## Computed band gap, work function, mean nearest-neighbour distance and surface energy for a set of films with (110) faces

Each row of the table corresponds to one of 9 films with (110) faces and gives its band gap, work function, mean nearest-neighbour distance and surface energy. The values were calculated with r2SCAN+D3(BJ) using the unnamed plane-wave code.

```
crystal          crystal structure   film  band gap (eV)  work function (eV)  mean nearest-neighbour distance (Å)  surface energy (J/m²)
TiMoN(110)                  I4_1md  4.4 Å           0.00               3.610                               1.9517                   3.34
TaNbC2(110)                 P4/mmm  4.5 Å           0.00               3.251                               2.1367                   2.17
TiSi2(110)                    Fddd  8.2 Å           0.00               4.007                               2.4870                   2.74
TiAlCu2(110)               Heusler  6.3 Å           0.00               4.602                               2.5544                   2.39
Hf2AlPt2Sb(110)              I-42d  8.8 Å           0.00               4.111                               2.5985                   2.22
Hf2InPt2Sb(110)              I-42d  6.7 Å           0.00               4.359                               2.6918                   2.13
LiAg(110)                CsCl type  4.4 Å           0.00               3.289                               2.7603                   0.92
Ti4Al5Ag(110)               P4/mmm  6.0 Å           0.00               4.180                               2.7619                   2.03
HfCd(110)                   P4/nmm  4.3 Å           0.00               3.782                               2.9861                   1.65
```

Among the crystals listed, the largest mean nearest-neighbour distance belongs to HfCd(110) (2.9861 Å) and the smallest mean nearest-neighbour distance to TiMoN(110) (1.9517 Å). As a rule, though not without exceptions, the crystals whose mean nearest-neighbour distance is larger are those whose surface energy is lower. Set against TaNbC2(110), TiAlCu2(110) breaks the pattern: with 2.5544 Å its mean nearest-neighbour distance is larger than the 2.1367 Å of TaNbC2(110), but with 2.39 J/m² its surface energy is higher than the 2.17 J/m² of TaNbC2(110). With mean nearest-neighbour distances of 2.7603 Å and 2.7619 Å, LiAg(110) and Ti4Al5Ag(110) are almost alike in this respect, yet their surface energies differ clearly, at 0.92 J/m² and 2.03 J/m².